Calculated values of density, minimum optical phonon frequency, maximum zone-centre phonon frequency without LO shift and formation energy are given for 6 crystals that contain silicon. All calculations were carried out in GPAW at the LDA level.

| crystal | density (g/cm³) | min. optical phonon at Γ (cm⁻¹) | max. phonon at Γ, no LO shift (cm⁻¹) | formation energy (eV/atom) |
|---|---|---|---|---|
| Si5Sn (P3m1) | 3.3 | 65.4 | 487.6 | 0.0987 |
| Si3Ge (P3m1) | 3.2 | 81.6 | 495.2 | 0.0243 |
| HfSiSe (P4/nmm) | 9.2 | 98.3 | 338.7 | -1.1091 |
| TiSiO4 (Cmmm) | 4.3 | 108.5 | 870.2 | -3.1733 |
| SiO2 (P3_121) | 2.7 | 128.7 | 1144.5 | -3.0436 |
| NiRuSi (half-Heusler) | 7.9 | 229.3 | 295.5 | 0.0304 |

Crystals with a higher density tend to have a lower maximum zone-centre phonon frequency without LO shift. One deviation is found for HfSiSe and NiRuSi. The density is 9.2 g/cm³ for HfSiSe and 7.9 g/cm³ for NiRuSi, while the maximum zone-centre phonon frequency without LO shift is 338.7 cm⁻¹ and 295.5 cm⁻¹, so the maximum zone-centre phonon frequency without LO shift of HfSiSe is higher despite its higher density.